The table below collects the calculated density of states near the Fermi level and volume per atom of 7 crystals that contain lanthanum, obtained with PBEsol in SIESTA 5.4.2. Only the mean atomic mass was not calculated, since it follows directly from the formula.

| crystal | structure | DOS within 0.2 eV of the Fermi level (states/eV per atom) | volume per atom (Å³) | mean atomic mass (u) |
|---|---|---|---|---|
| La2BiN | P4/nmm | 0.16 | 27.088 | 125.2 |
| CsLaSi4 | Pmmm | 0.31 | 27.078 | 64.0 |
| La2PtGeO6 | R-3 | 0.39 | 12.712 | 64.2 |
| LaPd2Ge3 | P6/mmm | 0.40 | 18.770 | 94.9 |
| LaTe | rock salt | 0.66 | 32.873 | 133.3 |
| LaNi2Si2 | I4/mmm | 0.80 | 15.919 | 62.5 |
| LaCo2Si2 | I4/mmm | 0.81 | 15.606 | 62.6 |

As a rule, the volume per atom tends to be larger where the mean atomic mass is higher. One exception is La2PtGeO6: its mean atomic mass is higher than that of LaNi2Si2 (64.2 u against 62.5 u), yet its volume per atom, 12.712 Å³, is smaller than that of LaNi2Si2, 15.919 Å³. Similar in mean atomic mass (64.0 u and 64.2 u), the crystals CsLaSi4 and La2PtGeO6 nonetheless differ markedly in volume per atom, at 27.078 Å³ and 12.712 Å³.